Maximum atomic spin moment and density of states near the Fermi level of films that contain arsenic

The values in this table were calculated, not taken from elsewhere: maximum atomic spin moment and density of states near the Fermi level for 6 films that contain arsenic, from LDA runs in VASP 6.6.1. The crystal structures had been relaxed with PBEsol before these calculations.

| crystal | crystal structure | film | max. spin moment of an atom (μB) | DOS within 0.2 eV of the Fermi level (states/eV per atom) |
|---|---|---|---|---|
| LaMnAs(100) | P4/nmm | 10.0 Å | 2.193 | 1.0 |
| Ti2Cr2Sb3As(10-10) | – | 14 Å, As at the surface | 2.678 | 0.7 |
| CaCo2As2(101) | I4/mmm | 11.0 Å | 0.001 | 0.8 |
| KMnCoAs2(100) | I-4m2 | 7.6 Å | 2.997 | 0.5 |
| ThCo2As2(100) | P4/nmm | 8.3 Å | 0.266 | 0.8 |
| V3AsP2(10-10) | – | 8 Å, As at the surface | 0.000 | 1.0 |

Taking only the 3 crystals that contain cobalt, I got a mean density of states near the Fermi level of 0.7 states/eV per atom. The others gave a mean of 0.9 states/eV per atom. Crystals with a higher density of states near the Fermi level mostly had a smaller maximum atomic spin moment. This did not hold for LaMnAs(100) compared with CaCo2As2(101). With a higher density of states near the Fermi level of 1.0 states/eV per atom against 0.8 states/eV per atom, LaMnAs(100) still had a larger maximum atomic spin moment, 2.193 μB against 0.001 μB.